I used the unnamed code with r2SCAN to calculate the substitution energy and distance to the site's neighbours of 12 arsenic-doped crystals that contain selenium, and the table lists the results.

```json
[
  {"crystal": "Mg2CdSe3", "crystal structure": "Cc", "defect": "As-doped, cell of 36 atoms", "substitution energy (eV)": 2.9, "mean distance to neighbours (Å)": 2.63},
  {"crystal": "IrSnSe", "crystal structure": "P2_1/c", "defect": "As-doped, cell of 36 atoms", "substitution energy (eV)": 0.6, "mean distance to neighbours (Å)": 2.57},
  {"crystal": "Cu2ZnSnSe4", "crystal structure": "I-4", "defect": "As-doped, cell of 40 atoms", "substitution energy (eV)": 1.6, "mean distance to neighbours (Å)": 2.54},
  {"crystal": "Bi3SbTe3Se3", "crystal structure": "–", "defect": "As-doped, sheet, cell of 20 atoms", "substitution energy (eV)": 1.6, "mean distance to neighbours (Å)": 2.81},
  {"crystal": "PbSe", "crystal structure": "rock salt", "defect": "As-doped, cell of 32 atoms", "substitution energy (eV)": 1.8, "mean distance to neighbours (Å)": 3.01},
  {"crystal": "GeSnSeS3", "crystal structure": "C2/m", "defect": "As-doped, cell of 24 atoms", "substitution energy (eV)": 1.7, "mean distance to neighbours (Å)": 2.63},
  {"crystal": "Mg2GaCuSe4", "crystal structure": "I-42m", "defect": "As-doped, cell of 40 atoms", "substitution energy (eV)": 2.1, "mean distance to neighbours (Å)": 2.48},
  {"crystal": "WTeSe", "crystal structure": "–", "defect": "As-doped, sheet, cell of 36 atoms", "substitution energy (eV)": 1.7, "mean distance to neighbours (Å)": 2.52},
  {"crystal": "BaAl2Se2S2", "crystal structure": "Cccm", "defect": "As-doped, cell of 28 atoms", "substitution energy (eV)": 3.0, "mean distance to neighbours (Å)": 2.45},
  {"crystal": "ScInSe2", "crystal structure": "R3m", "defect": "As-doped, cell of 52 atoms", "substitution energy (eV)": 1.6, "mean distance to neighbours (Å)": 2.78},
  {"crystal": "ZnAg2GeSe4", "crystal structure": "I-4", "defect": "As-doped, cell of 32 atoms", "substitution energy (eV)": 1.4, "mean distance to neighbours (Å)": 2.48},
  {"crystal": "Cu3PSe4", "crystal structure": "I-42m", "defect": "As-doped, cell of 32 atoms", "substitution energy (eV)": 0.1, "mean distance to neighbours (Å)": 2.42}
]
```

Sorting the crystals by distance to the site's neighbours does not bring their substitution energies into any recognizable pattern. Among these crystals, the substitution energy reaches its maximum of 3.0 eV for As-doped BaAl2Se2S2 and its minimum of 0.1 eV for As-doped Cu3PSe4.

The defect energies are for neutral defects, with atoms exchanged with the pure elements.